Calculated outward shift of the neighbours and density of states near the Fermi level are given for 11 point defects in crystals that contain silicon. The calculations were done with PBEsol in the unnamed code.

```
crystal      crystal structure                                                                                defect  mean outward shift of neighbours (Å)  DOS within 0.4 eV of the Fermi level (states/eV per atom)
SrAuSi3                   I4mm  Si vacancy (4-fold site), +0.75% biaxial strain in the (001) plane, cell of 24 atoms                                   0.1                                                      0.318
Ni2Pd3PtSi3               Amm2                                            Pd vacancy (site 2 of 2), cell of 35 atoms                                   0.0                                                      0.252
NiPdSiGe                P2_1/m                                                          Ni vacancy, cell of 31 atoms                                  -0.1                                                      0.333
Si2GeSn                  P-6m2                                           Si vacancy (next to 4 Si), cell of 31 atoms                                  -0.2                                                      0.195
Si4GeC2                    R3m                                            Si vacancy (site 7 of 8), cell of 41 atoms                                   0.4                                                      0.211
CoNi3Si8                  Cmmm                                            Ni vacancy (site 2 of 2), cell of 23 atoms                                  -0.1                                                      0.269
Zr2SiC                  Pmc2_1                                                          Si vacancy, cell of 31 atoms                                   0.1                                                      0.396
Si3GeSn                    R3m                                            Ge vacancy (site 1 of 2), cell of 29 atoms                                  -0.5                                                      0.216
SiGe3Sn4                    Pm                                            Ge vacancy (site 3 of 3), cell of 31 atoms                                  -0.5                                                      0.263
CoAuSi2                 Pmn2_1                                                   Si-on-Au antisite, cell of 32 atoms                                  -0.1                                                      0.397
Pt2Si3Sn2C3               P3m1                                            C vacancy (next to 1 Si), cell of 39 atoms                                   0.1                                                      0.232
```

At the top of the range in density of states near the Fermi level stands the Si-on-Au antisite in CoAuSi2, with 0.397 states/eV per atom. At the bottom stands the Si vacancy in Si2GeSn, with 0.195 states/eV per atom. No clear tendency links the outward shift of the neighbours to the density of states near the Fermi level in these data. The crystals that contain tin number 4. A mean density of states near the Fermi level of 0.227 states/eV per atom is found for them, against 0.311 states/eV per atom for the rest.